Calculated change in volume per atom, distance to the site's neighbours and density of states near the Fermi level across point defects in crystals that contain ruthenium

Using PBEsol in VASP, we calculated the change in volume per atom, distance to the site's neighbours and density of states near the Fermi level of 9 point defects in crystals that contain ruthenium, and the results are listed below.

| crystal | crystal structure | defect | change in volume (%) | mean distance to neighbours (Å) | DOS within 0.4 eV of the Fermi level (states/eV per atom) |
|---|---|---|---|---|---|
| RuB2 | Pmmn | Fe-doped, cell of 24 atoms | −1.748 | 2.12 | 0.28 |
| RuSi | CsCl type | P-doped, cell of 32 atoms | −0.059 | 2.51 | 0.19 |
| Al4CoNiRu2 | R-3m | Pd-doped, cell of 32 atoms | 0.518 | 2.57 | 0.29 |
| RuBiO3 | R3c | Pb-doped, cell of 30 atoms | 0.873 | 2.63 | 0.63 |
| Ru4Mo | P-6m2 | 4.17% Co | −0.715 | 2.65 | 0.94 |
| Ru | hcp | Sb-doped, cell of 36 atoms | 1.256 | 2.74 | 0.83 |
| TaNbRu6 | P4/mmm | Pd-doped, cell of 32 atoms | 0.115 | 2.74 | 1.06 |
| PtRhRu2 | Pmm2 | 6.25% Au | 0.869 | 2.75 | 1.27 |
| Al2Ru | P4/mmm | Sn-doped, cell of 24 atoms | 1.693 | 2.83 | 0.38 |

There is a general tendency for the change in volume per atom to be larger in crystals whose distance to the site's neighbours is larger. Exceptions exist. For Pd-doped TaNbRu6, the distance to the site's neighbours is 2.74 Å and the change in volume per atom 0.115 %, for Pb-doped RuBiO3 they are 2.63 Å and 0.873 %, so the distance to the site's neighbours of Pd-doped TaNbRu6 is larger while its change in volume per atom is smaller.